Listed below are 8 crystals of two elements together with their minimum direct gap, minimum optical phonon frequency, maximum zone-centre phonon frequency without LO shift and density. The values come from optB88-vdW calculations performed in VASP 6.6.1.

| crystal | minimum direct gap (eV) | min. optical phonon at Γ (cm⁻¹) | max. phonon at Γ, no LO shift (cm⁻¹) | density (g/cm³) |
|---|---|---|---|---|
| Bi2Se3 (R-3m) | 0.2 | 40.58 | 174.51 | 7.367 |
| MoO2 (R3m) | 1.4 | 461.71 | 701.88 | 6.200 |
| SnS2 (Ibam) | 1.7 | 54.92 | 375.88 | 3.465 |
| Mg2Si (antifluorite) | 2.0 | 256.97 | 274.45 | 1.998 |
| SiS2 (CdI2 type) | 2.0 | 225.38 | 550.01 | 2.756 |
| Li3As (Fm-3m) | 2.5 | 176.59 | 371.10 | 2.772 |
| Li2O (antifluorite) | 5.4 | 440.04 | 523.87 | 2.013 |
| SiO2 (I-42d) | 5.8 | 157.72 | 1070.92 | 2.279 |

Crystals with a higher density tend to have a smaller minimum direct gap, although the trend is not without exceptions. A case that does not fit is the comparison of SiO2 (density 2.279 g/cm³, minimum direct gap 5.8 eV) with Mg2Si (density 1.998 g/cm³, minimum direct gap 2.0 eV), where the higher density is accompanied by a larger minimum direct gap. A mean minimum direct gap of 4.2 eV is found for the 3 crystals that contain oxygen, against 1.7 eV for all other entries. With densities of 1.998 g/cm³ and 2.013 g/cm³, Mg2Si and Li2O are nearly alike in this respect, but their minimum direct gaps, 2.0 eV and 5.4 eV, are clearly apart.